Crystals with the spinel structure: mean nearest-neighbour distance and elastic constant C44

We report calculated mean nearest-neighbour distance and elastic constant C44 for 17 crystals with the spinel structure. Calculations used PBEsol in VASP 6.6.1.

| crystal | mean nearest-neighbour distance (Å) | C44 (GPa) |
|---|---|---|
| MgIr2O4 | 2.05 | 40.29 |
| Li2MoO4 | 1.88 | 49.26 |
| Ag2WO4 | 1.98 | 10.19 |
| Sc2ZnO4 | 2.04 | 90.16 |
| Mg2SnO4 | 2.01 | 97.05 |
| Y2MgS4 | 2.55 | 29.87 |
| Li2CdCl4 | 2.49 | 17.85 |
| CdAl2O4 | 1.97 | 100.17 |
| Ga2CdS4 | 2.46 | 48.53 |
| ZnAl2S4 | 2.34 | 66.81 |
| HfZn2O4 | 2.00 | 69.35 |
| MgCr2O4 | 1.98 | 96.10 |
| Sc2ZnS4 | 2.40 | 40.81 |
| CaAl2S4 | 2.48 | 31.89 |
| ZnAl2O4 | 1.92 | 138.37 |
| ZnIn2O4 | 2.07 | 70.71 |
| Mg2SiO4 | 1.78 | 127.70 |

The largest mean nearest-neighbour distance is found for Y2MgS4, the smallest mean nearest-neighbour distance for Mg2SiO4. Crystals with a higher elastic constant C44 tend to have a smaller mean nearest-neighbour distance. For ZnAl2S4 and Ag2WO4 the trend does not hold: ZnAl2S4 has the higher elastic constant C44 (66.81 GPa, 10.19 GPa for Ag2WO4), and its mean nearest-neighbour distance of 2.34 Å is larger than the 1.98 Å of Ag2WO4. For Li2MoO4 and Ga2CdS4, elastic constant C44 agrees closely (49.26 GPa against 48.53 GPa), but mean nearest-neighbour distance does not (1.88 Å against 2.46 Å).